Bulk modulus and minimum optical phonon frequency for a set of crystals that contain silver

We consider here 13 crystals that contain silver, whose bulk modulus and minimum optical phonon frequency were computed with PBEsol in GPAW and are listed in the table that follows.

```
crystal      structure  bulk modulus (GPa)  min. optical phonon at Γ (cm⁻¹)
Cs3AgGe4          Pmmn                  18                               20
Na2Ag2TeSe        P4mm                  37                               46
AgBi2S3Br       P2_1/m                  57                               27
CdAg2SiS4        I-42m                  69                               37
AgGaS2           I-42d                  74                               33
CdAg2S2          P-3m1                  82                               74
ScAgS2            R-3m                  86                               46
LiAlAg2        Heusler                  87                              106
CuAgSn          I4/mmm                  90                               66
LuZnAgP2          P3m1                  97                               84
Al3CuAg           P3m1                 101                               94
LuYAgOs          F-43m                 117                               96
AgMo3       Cu3Au type                 244                              159
```

The extremes of bulk modulus are found in AgMo3 (244 GPa) and Cs3AgGe4 (18 GPa). The bulk modulus and the minimum optical phonon frequency broadly rise together: where the one is higher, the other is usually higher as well.

Compare AgGaS2 with Na2Ag2TeSe. With 74 GPa against 37 GPa, AgGaS2 has a higher bulk modulus, yet its minimum optical phonon frequency of 33 cm⁻¹ is lower than the 46 cm⁻¹ of Na2Ag2TeSe. Consider ScAgS2 and LiAlAg2. Their bulk moduli are nearly equal, 86 GPa against 87 GPa, whereas their minimum optical phonon frequencies, 46 cm⁻¹ against 106 cm⁻¹, are not.